Listed below are 9 point defects in crystals that contain selenium. For each, the gap between filled and empty levels, maximum shift of a host atom and defect formation energy were obtained by calculation with rev-vdW-DF2 in VASP.

| crystal | crystal structure | defect | gap between filled and empty levels (eV) | max. shift of a host atom (Å) | defect formation energy (eV) |
|---|---|---|---|---|---|
| Mo2SeS3 | P3m1 | Mo-on-S antisite (site 3 of 3), cell of 24 atoms | 0.00 | 0.1 | 5.306 |
| Ge2SeS | Pmn2_1 | Se-on-S antisite, +2.4% biaxial strain in the (010) plane, cell of 32 atoms | 1.09 | 0.1 | 0.242 |
| Mo2TeSe2S | P3m1 | Mo vacancy (next to 3 S and 3 Se), cell of 23 atoms | 0.00 | 0.1 | 5.503 |
| W2Mo2Te5Se3 | P3m1 | Se vacancy (site 3 of 3), cell of 35 atoms | 0.34 | 0.2 | 3.465 |
| GeSb2Te2Se2 | R3m | Se vacancy (next to 3 Sb), cell of 27 atoms | 0.07 | 0.2 | 1.515 |
| BiSbTe2Se | R3m | Sb vacancy (site 1 of 2), cell of 29 atoms | 0.00 | 0.2 | 1.928 |
| WMoTeSe3 | P3m1 | Se-on-W antisite, cell of 24 atoms | 0.00 | 0.4 | 3.510 |
| GeSb2Se4 | R3m | O interstitial, cell of 29 atoms | 0.19 | 0.5 | -0.717 |
| Mo4Se5S3 | P3m1 | S interstitial, cell of 37 atoms | 0.04 | 1.6 | 1.222 |

- The mean gap between filled and empty levels is 0.45 eV over the 3 crystals that contain germanium and 0.06 eV over the remaining ones.
- The gap between filled and empty levels and the defect formation energy tend to move in opposite directions across the table.
- The tendency does not hold for the Se vacancy in W2Mo2Te5Se3 and the S interstitial in Mo4Se5S3. With a gap between filled and empty levels of 0.34 eV, the Se vacancy in W2Mo2Te5Se3 exceeds the S interstitial in Mo4Se5S3 (0.04 eV), but the defect formation energy of the Se vacancy in W2Mo2Te5Se3, 3.465 eV, is higher than that of the S interstitial in Mo4Se5S3, 1.222 eV.

The energies listed are those of neutral defects, referred to the pure elements for the atoms added or removed.